For 9 crystals of space group Fm-3m, the density, shear modulus and longitudinal speed of sound were calculated with PET-OMat-S in UPET and collected in the table below.

```
crystal	density (g/cm³)	shear modulus (GPa)	longitudinal speed of sound (km/s)
Ba2TiMoO6	6.3	89.20	6.6
Cs2SiF6	3.7	6.03	2.6
MnFeNi6	8.6	92.58	6.0
Ti6AgAu	7.2	26.29	4.6
CoNi6Pt	10.9	95.01	5.5
CrAu7	16.9	19.55	2.6
K2SiF6	2.6	8.66	3.5
Rb2SiF6	3.3	7.53	2.9
K2InCoF6	3.7	22.24	4.8
```

For the series K2SiF6 3.5 km/s, Rb2SiF6 2.9 km/s, Cs2SiF6 2.6 km/s, where one element was replaced by the next heavier one in its group each time, the longitudinal speed of sound fell throughout. Where the shear modulus was higher, the longitudinal speed of sound was mostly higher too. Not every pair followed it. CoNi6Pt had a higher shear modulus than Ba2TiMoO6 (95.01 GPa against 89.20 GPa), but a longitudinal speed of sound of 5.5 km/s, which was lower than the 6.6 km/s of Ba2TiMoO6. Averaged over the 3 crystals that contain silicon, the longitudinal speed of sound was 3.0 km/s. For the remaining crystals the mean was 5.0 km/s.